### Calculated values of band gap and effective electron mass across crystals that contain germanium

Using TPSS as implemented in VASP 6.6.1, we computed the band gap and effective electron mass of 10 crystals that contain germanium. The table below summarizes these values. The calculations start from structures that had already been relaxed with PBEsol. No calculation is needed for the mean atomic mass, which follows from the formula of each crystal.

| crystal | structure | band gap (eV) | electron mass (mₑ) | mean atomic mass (u) |
|---|---|---|---|---|
| Mg2GeH2O5 | Imm2 | 4.0 | 0.45 | 20.33 |
| Si4GeSnN8 | Pm | 2.8 | 0.42 | 29.70 |
| Si2GeSnO8 | Cmm2 | 2.6 | 0.30 | 31.29 |
| Si2GeSnO8 | Pm | 2.5 | 0.33 | 31.29 |
| Ca2TiGeN4 | I-4 | 3.0 | 1.05 | 32.09 |
| Si6Ge | R3m | 0.6 | 0.26 | 34.45 |
| Si5GeSn3C9 | P31m | 0.7 | 0.30 | 37.63 |
| ZrGeO4 | P-4m2 | 1.2 | 0.27 | 37.98 |
| Ge2SnO6 | C2 | 2.8 | 0.40 | 40.00 |
| Zr2GeSnO8 | Cmm2 | 2.7 | 0.61 | 41.81 |

Among these crystals, Ca2TiGeN4 has the largest effective electron mass at 1.05 mₑ, while Si6Ge has the smallest at 0.26 mₑ. The effective electron mass and the band gap largely move together, so a larger effective electron mass mostly comes with a larger band gap.

An exception is Zr2GeSnO8: its effective electron mass is larger than that of Si4GeSnN8 (0.61 mₑ against 0.42 mₑ), yet its band gap is smaller (2.7 eV against 2.8 eV). The 5 crystals that contain silicon have a mean effective electron mass of 0.32 mₑ, while the others average 0.56 mₑ.